Below are 12 crystals of two elements. Their maximum atomic spin moment and volume per atom come from PBE calculations carried out in GPAW.

| crystal | structure | max. spin moment of an atom (μB) | volume per atom (Å³) |
|---|---|---|---|
| MnSi | P6_3/mmc | 2.54 | 17.2 |
| CrAs | NiAs type | 2.39 | 16.2 |
| MnS | NiAs type | 3.82 | 16.1 |
| FeSi | P6_3/mmc | 1.59 | 15.8 |
| MnS2 | Pa-3 | 1.10 | 14.1 |
| Fe3W | Fm-3m | 2.57 | 12.6 |
| Fe3Ge | P6_3/mmc | 2.17 | 12.1 |
| FeNi | CsCl type | 2.79 | 11.7 |
| Fe3Ni2 | R-3m | 2.71 | 11.6 |
| Fe5Co3 | Im-3m | 2.73 | 11.6 |
| FeCo | WC type | 2.46 | 11.5 |
| FeNi2 | P-6m2 | 2.50 | 11.2 |

The maximum atomic spin moment and the volume per atom vary here without a clear connection. Of all entries, MnS has the largest maximum atomic spin moment (3.82 μB) and MnS2 has the smallest (1.10 μB).